### Computed volume per atom and density for crystals that contain silicon

Using VASP 6.6.1, the volume per atom and density were calculated at the PBEsol level for 10 crystals that contain silicon, and the values are summarised in the following table.

| crystal | volume per atom (Å³) | density (g/cm³) |
|---|---|---|
| SiSe2 (P4_12_12) | 25.19 | 4.09 |
| Si5Ge4Sn (R3m) | 22.31 | 4.09 |
| ScInSi2O7 (C2) | 11.80 | 4.20 |
| Li2CdSiO4 (C2/m) | 9.66 | 4.69 |
| CoNi4Si10 (Immm) | 12.85 | 4.95 |
| ZrSi2GeSe8 (I-4) | 21.87 | 5.39 |
| CuSiO3 (R3c) | 8.43 | 5.50 |
| NiPtSi2 (P2_1) | 13.41 | 9.59 |
| PdPtSi2 (Pmc2_1) | 14.72 | 10.09 |
| TaPtSi (Pnma) | 14.92 | 14.99 |

SiSe2 shows the largest volume per atom (25.19 Å³) and CuSiO3 the smallest (8.43 Å³). The data show no consistent trend linking the volume per atom to the density. The relation used throughout is that density is the mean atomic mass divided by the volume per atom, where a mass in u and a volume in Å³ require a factor of 1.6605 to give g/cm³. The mean volume per atom is 9.96 Å³ for the 3 crystals that contain oxygen and 17.90 Å³ for those that do not.